Below are maximum shift of a host atom and defect formation energy for 19 point defects in crystals that contain nitrogen. Every value is a calculated result. The calculations used SevenNet-l3i5 and were run in SevenNet.

```
crystal     crystal structure                                                                      defect  max. shift of a host atom (Å)  defect formation energy (eV)
Y2InN3                 I4/mmm                                           In interstitial, cell of 31 atoms                           1.19                           5.2
Sc3In2N5                 Immm                           In-on-Sc antisite (site 2 of 2), cell of 30 atoms                           0.06                           4.7
Sc6InN7                  C2/m                           In-on-Sc antisite (site 3 of 3), cell of 28 atoms                           0.05                           4.7
Sc7AlN8                  C2/m                                   N vacancy (site 3 of 4), cell of 31 atoms                           0.14                           3.5
Hf4CN3                   Cmmm                          Hf vacancy (next to 2 C and 4 N), cell of 31 atoms                           0.14                           3.4
Li2PNO2                Cmc2_1                                            N interstitial, cell of 49 atoms                           0.64                           3.3
Si3GeSn2N8                 Pm                                   N vacancy (site 1 of 8), cell of 27 atoms                           0.49                           2.9
Si5Ge7N16                  P1                                 N vacancy (site 10 of 16), cell of 27 atoms                           0.23                           2.7
Ge2SiN4                 I-42d                                                 N vacancy, cell of 27 atoms                           0.25                           2.5
Al2GaN3                  P3m1                           Ga-on-Al antisite (site 1 of 2), cell of 24 atoms                           0.06                           1.8
Al6C3N2                  R-3m                                   C vacancy (4-fold site), cell of 32 atoms                           0.21                           1.8
TiNb3N4                 P-6m2                                            O interstitial, cell of 33 atoms                           0.20                           1.7
TaNb2N3                 P-6m2  O interstitial, +1.5% biaxial strain in the (0001) plane, cell of 25 atoms                           0.22                           1.4
WN                   wurtzite                                                 N vacancy, cell of 35 atoms                           0.37                           1.3
TaWMo2N4                 P3m1                                                Ta vacancy, cell of 31 atoms                           0.13                           0.8
Ba6NaLiN2               P-6m2                                           Ba interstitial, cell of 31 atoms                           3.75                           0.7
Ba3NaN               P6_3/mmc                                            B interstitial, cell of 31 atoms                           0.67                           0.2
HfTi3N4                 Pm-3m                                         Ti-on-Hf antisite, cell of 32 atoms                           0.03                          -0.2
HfMoN2                  P-6m2                                         Hf-on-Mo antisite, cell of 36 atoms                           0.05                          -3.0
```

The largest maximum shift of a host atom in the table is that of the Ba interstitial in Ba6NaLiN2, 3.75 Å. The smallest is that of the Ti-on-Hf antisite in HfTi3N4, 0.03 Å. The maximum shift of a host atom does not follow the defect formation energy in any clear way here. The defects are neutral. Their energies refer to atoms exchanged with the pure elements.